### Selenium vacancies in crystals that contain selenium: calculated outward shift of the neighbours, maximum shift of a host atom and density of states near the Fermi level

The table below lists the outward shift of the neighbours, maximum shift of a host atom and density of states near the Fermi level of 14 selenium vacancies in crystals that contain selenium, calculated with PBE+D3(BJ) in VASP 6.6.1.

```
crystal     crystal structure                                       defect  mean outward shift of neighbours (Å)  max. shift of a host atom (Å)  DOS within 0.4 eV of the Fermi level (states/eV per atom)
TaSeS                    P3m1   Se vacancy (site 4 of 4), cell of 35 atoms                                  0.20                          0.626                                                      0.582
TaSnSe4                 P-3m1  Se vacancy (next to 3 Ta), cell of 23 atoms                                  0.41                          0.461                                                      0.280
TaVSe4                  P-6m2  Se vacancy (next to 3 Ta), cell of 23 atoms                                  0.20                          0.366                                                      0.416
NbSe2                P6_3/mmc   Se vacancy (site 1 of 2), cell of 35 atoms                                  0.30                          0.349                                                      0.598
HfTi4Se10               P-3m1   Se vacancy (site 2 of 5), cell of 44 atoms                                  0.30                          0.329                                                      0.375
TiSeS                    P3m1                 Se vacancy, cell of 26 atoms                                  0.27                          0.269                                                      0.388
ZrPtTeSe3                P3m1   Se vacancy (site 2 of 3), cell of 23 atoms                                  0.09                          0.126                                                      0.311
PtSeS                    C2/m                 Se vacancy, cell of 35 atoms                                 -0.03                          0.085                                                      0.244
Ta2Se                  P4/nmm                 Se vacancy, cell of 23 atoms                                 -0.05                          0.079                                                      0.551
TaWMo2Se8                P3m1   Se vacancy (site 8 of 8), cell of 35 atoms                                  0.00                          0.068                                                      0.258
HfTiTe2Se2               P3m1  Se vacancy (next to 3 Hf), cell of 23 atoms                                 -0.01                          0.054                                                      0.485
NbMoSe2S2               P-6m2                 Se vacancy, cell of 23 atoms                                 -0.05                          0.050                                                      0.318
TiPtSe4                 P-3m1  Se vacancy (next to 3 Pt), cell of 23 atoms                                  0.01                          0.047                                                      0.385
TiPt2Se6                P-3m1   Se vacancy (site 1 of 3), cell of 35 atoms                                  0.00                          0.045                                                      0.344
```

The maximum shift of a host atom and the outward shift of the neighbours broadly move together: crystals with a larger maximum shift of a host atom mostly show a larger outward shift of the neighbours. The Se vacancy in PtSeS and the Se vacancy in TiPtSe4 go against this tendency. The Se vacancy in PtSeS has the larger maximum shift of a host atom (0.085 Å against 0.047 Å), yet its outward shift of the neighbours is smaller (-0.03 Å against 0.01 Å). The 4 crystals that contain platinum have a mean outward shift of the neighbours of 0.02 Å, compared with 0.16 Å for the rest.